Calculated values of volume per atom and density are tabulated for 12 crystals that contain hafnium. The method is PET-OMat-S and the program UPET.

| crystal | structure | volume per atom (Å³) | density (g/cm³) |
|---|---|---|---|
| HfMoSe5 | I4mm | 40.8 | 3.888 |
| HfTaSi8C10 | Cm | 11.4 | 5.147 |
| Hf4SeS7 | R3m | 23.6 | 5.968 |
| HfAl3 | I4/mmm | 17.2 | 6.278 |
| Hf2GeSn3N8 | Pm | 16.3 | 6.552 |
| HfTiSi2 | Pmc2_1 | 16.1 | 7.266 |
| Hf4SiGeSn2O16 | P-4m2 | 12.4 | 7.324 |
| KLaHf2O6 | Amm2 | 14.1 | 7.444 |
| HfSnO4 | P2_1/c | 12.7 | 7.883 |
| Hf2TiMoO8 | P-4m2 | 10.7 | 8.115 |
| HfTiNbN3 | P-3m1 | 10.8 | 9.260 |
| Hf2CN | P4/nmm | 12.1 | 13.121 |

Hf2CN has the highest density in the table (13.121 g/cm³) and HfMoSe5 the lowest (3.888 g/cm³). Where the density is higher, the volume per atom is mostly smaller. The tendency does not hold for HfTiSi2 and HfTaSi8C10. Although HfTiSi2 has the higher density of the two (7.266 g/cm³, 5.147 g/cm³), its volume per atom of 16.1 Å³ is larger than the 11.4 Å³ of HfTaSi8C10. Why is HfTiSi2 denser than HfTaSi8C10 when its atoms have more room? Its atoms are heavier on average, 70.63 u compared with 35.21 u. Crystals that contain nitrogen (3 of them) have an average density of 9.644 g/cm³, and the others one of 6.590 g/cm³.